# Shear modulus and transverse speed of sound in a set of crystals of space group C2/m that contain oxygen

Listed below are 11 crystals of space group C2/m that contain oxygen together with their shear modulus and transverse speed of sound, each obtained from a SevenNet-0+D3(BJ) calculation in SevenNet 0.13.0.

```
crystal     shear modulus (GPa)  transverse speed of sound (km/s)
Si6GeSnO16               161.02                              5.71
Zr2HfSiO8                 88.24                              3.78
Mg8ZnCdO10                83.54                              4.31
MgSiO3                    81.97                              4.96
BaSi2O5                   73.08                              3.81
AlInO3                    60.66                              3.40
TaGaO4                    59.29                              2.94
ScAlCu2O4                 54.17                              3.36
Ba2LaNbO6                 38.99                              2.53
ScInO3                    35.17                              2.55
Sr2CdTeO6                 32.30                              2.31
```

Crystals with a higher shear modulus tend, on the whole, to have a higher transverse speed of sound as well. Zr2HfSiO8 and MgSiO3 illustrate an exception: the shear modulus of Zr2HfSiO8 (88.24 GPa) is higher than that of MgSiO3 (81.97 GPa), but the transverse speed of sound of Zr2HfSiO8 (3.78 km/s) is lower than that of MgSiO3 (4.96 km/s).